### Band gaps for a set of crystals of space group P3m1

This table gives the band gaps for 19 crystals of space group P3m1. The values come from calculations with HSE06, done in the unnamed plane-wave code. The geometry of each crystal was relaxed beforehand, using PBEsol. The mean atomic mass in the table was not calculated. It is taken from the formula.

```
crystal       band gap (eV)  mean atomic mass (u)
TiW3N4                 0.00                 81.93
Ga2PN                  0.00                 46.11
AuPd2Sn                0.00                132.13
GaCuO2                 0.00                 41.32
AlB5Sb6                0.00                 67.63
Sr3ZrRuSnO9            0.00                 47.86
AlInCO                 0.00                 42.45
Ga2AsN                 0.00                 57.09
Zn3Hg3Te4Se2           0.31                122.19
AlIn5Sb6               0.62                110.97
In2AsP                 0.89                 83.88
MgZnCdO3               1.31                 41.68
ScAlIn4N6              1.72                 51.27
Cd2SeS                 1.76                 83.96
Be2CdHgS4              1.89                 57.41
MgCdSe2                2.38                 73.66
Cd2H2BrClO2            2.98                 46.77
LiCuBrCl               3.20                 46.46
LaLu3O6                5.50                 75.98
```

The mean atomic mass is almost equal for Ga2PN (46.11 u) and LiCuBrCl (46.46 u). The band gap, however, is 0.00 eV for Ga2PN and 3.20 eV for LiCuBrCl. Knowing the mean atomic mass of a crystal here says little about its band gap.